# Crystals of space group F-43m: band gap and mean nearest-neighbour distance

The following 9 crystals of space group F-43m are listed with their band gap and mean nearest-neighbour distance, as calculated with SCAN in the program VASP 6.6.1.

```
crystal     band gap (eV)  mean nearest-neighbour distance (Å)
BaLaTiAlO6            3.2                                 2.09
InAu4Sb               0.0                                 2.93
BaSrTiNbO6            0.0                                 2.17
GeSn5N8               0.7                                 2.06
Li2InAg               0.0                                 2.81
KAl2Ga                0.0                                 3.05
Li2AlAg               0.0                                 2.69
ScHfIr4               0.0                                 2.71
MgAgAuSn              0.0                                 2.90
```

Of the crystals in the table, KAl2Ga has the largest mean nearest-neighbour distance at 3.05 Å, and GeSn5N8 has the smallest, at 2.06 Å. The mean nearest-neighbour distance and the band gap broadly move in opposite directions: where the mean nearest-neighbour distance is larger, the band gap is mostly smaller. The trend does not hold everywhere. Compared with GeSn5N8, BaLaTiAlO6 has a larger mean nearest-neighbour distance (2.09 Å against 2.06 Å), but its band gap is larger (3.2 eV against 0.7 eV). BaLaTiAlO6 and GeSn5N8 have nearly the same mean nearest-neighbour distance (2.09 Å and 2.06 Å) but clearly different values of the band gap: 3.2 eV and 0.7 eV.